The table holds bulk modulus, lattice parameter c, Young's modulus and mean nearest-neighbour distance for 9 crystals of space group P2_1 that contain sulfur. The values come from PET-OMat-S calculations run in UPET 0.3.1.

```
crystal,bulk modulus (GPa),c (Å),Young's modulus (GPa),mean nearest-neighbour distance (Å)
Na5AlSe2S2,21.6,7.90,19.6,2.5623
Na5YSe2S2,21.6,8.12,23.4,2.7631
Ba2SnPbS4,25.0,6.35,34.4,2.8041
Ni2TeCS2,76.0,5.95,82.4,2.0211
Ni2AsPS2,105.7,5.63,151.2,2.2609
Ru2Sb2TeS,117.4,6.53,183.6,2.5042
Co2SbAsS2,123.7,5.72,197.3,2.3372
Co2GeSeS2,127.8,5.61,206.8,2.2750
Fe2SbAsS2,152.8,5.91,237.2,2.2829
```

Of all entries, Na5YSe2S2 has the largest lattice parameter c, at 8.12 Å, and Co2GeSeS2 the smallest, at 5.61 Å. Where the bulk modulus is higher, the lattice parameter c is mostly smaller. Compare Ru2Sb2TeS with Ni2TeCS2: bulk modulus 117.4 GPa against 76.0 GPa, lattice parameter c 6.53 Å against 5.95 Å. The bulk modulus of Ru2Sb2TeS is higher, yet its lattice parameter c is larger. Mean lattice parameter c: 7.21 Å for the 3 crystals that contain selenium, 6.01 Å for the rest.